**Results for crystals that contain tungsten: volume per atom, density and shortest interatomic distance**

Below are 10 crystals that contain tungsten. Their volume per atom, density and shortest interatomic distance come from calculations with PBE, run in the unnamed plane-wave code. Unlike the other columns, the mean atomic mass was not computed. It is simply read off from the formula.

| crystal | volume per atom (Å³) | density (g/cm³) | mean atomic mass (u) | shortest distance (Å) |
|---|---|---|---|---|
| WC (P-6m2) | 10.53 | 15.45 | 97.93 | 2.21 |
| W3N4 (Pm-3m) | 10.70 | 13.47 | 86.79 | 2.11 |
| WSi2 (Fddd) | 13.64 | 9.74 | 80.00 | 2.59 |
| WSi2 (I4/mmm) | 13.67 | 9.72 | 80.00 | 2.60 |
| WO3 (P4/nmm) | 14.33 | 6.72 | 57.96 | 1.75 |
| WGe (rock salt) | 17.13 | 12.43 | 128.24 | 2.58 |
| WGe2 (Fm-3m) | 19.17 | 9.50 | 109.70 | 2.65 |
| WSe2 (Fm-3m) | 20.50 | 9.23 | 113.93 | 2.71 |
| WTe2 (Fm-3m) | 24.63 | 9.87 | 146.35 | 2.88 |
| WTe2 (P4_2/mnm) | 27.11 | 8.96 | 146.35 | 2.70 |

Sorting the rows by shortest interatomic distance reveals a pattern. Crystals whose shortest interatomic distance is larger tend to have a volume per atom that is larger, though not in every case. WC and WO3 go against this tendency. WC has the larger shortest interatomic distance of the two (2.21 Å and 1.75 Å), but its volume per atom of 10.53 Å³ is smaller than that of WO3, which is 14.33 Å³.

Another exception is WSi2 (I4/mmm) compared with WGe. WSi2 (I4/mmm) has the larger shortest interatomic distance, 2.60 Å against 2.58 Å. Yet its volume per atom is smaller, 13.67 Å³ compared with 17.13 Å³. WTe2 (Fm-3m) has the largest shortest interatomic distance in the table, 2.88 Å. At the other end, WO3 has the smallest shortest interatomic distance, 1.75 Å.